Point defects in crystals that contain oxygen and their calculated distance to the site's neighbours and change in volume per atom

For 15 point defects in crystals that contain oxygen we calculated the distance to the site's neighbours and change in volume per atom with PET-OMat-S, using UPET 0.3.1, and the results are collected in the table below.

\begin{tabular}{lrrrr}
\hline
crystal & crystal structure & defect & mean distance to neighbours (Å) & change in volume (\%) \\
\hline
VO2 & rutile & 25\% Bi, +2.4\% biaxial strain in the (001) plane & 2.179 & 7.5 \\
Y2O3 & P-3m1 & 5.56\% As & 2.733 & 7.5 \\
SiO2 & P4\_12\_12 & 12.5\% Sb & 1.993 & 6.6 \\
Al2CuO4 & spinel & In-doped, cell of 28 atoms & 2.041 & 2.8 \\
HfSi2SnO8 & I-4m2 & Bi-doped, cell of 48 atoms & 2.356 & 2.5 \\
BiVO4 & I4\_1/a & Nb-doped, cell of 24 atoms & 1.891 & 1.7 \\
Ge2N2O & Cmc2\_1 & 6.25\% P & 2.270 & 1.2 \\
Sr2NiWO6 & I4/m & 16.7\% N & 1.977 & 0.8 \\
Hf2SiGeO8 & I-4 & 6.25\% N & 1.834 & 0.8 \\
Ta2O5 & Cmmm & 5\% Cl & 2.436 & 0.6 \\
Li2NbMn3O8 & C2/m & Ge-doped, cell of 28 atoms & 1.957 & 0.4 \\
Li2HfWO6 & R3 & Ni-doped, cell of 40 atoms & 2.047 & -0.1 \\
ScFeBi2O6 & R3 & Sn-doped, cell of 30 atoms & 2.148 & -0.5 \\
ZrO2 & P4\_2/nmc & 25\% Ta & 1.953 & -1.1 \\
BaCu2O2 & I4\_1/amd & Sr-doped, cell of 30 atoms & 2.657 & -2.0 \\
\hline
\end{tabular}

Within this table, the distance to the site's neighbours and the change in volume per atom show no clear relation to each other.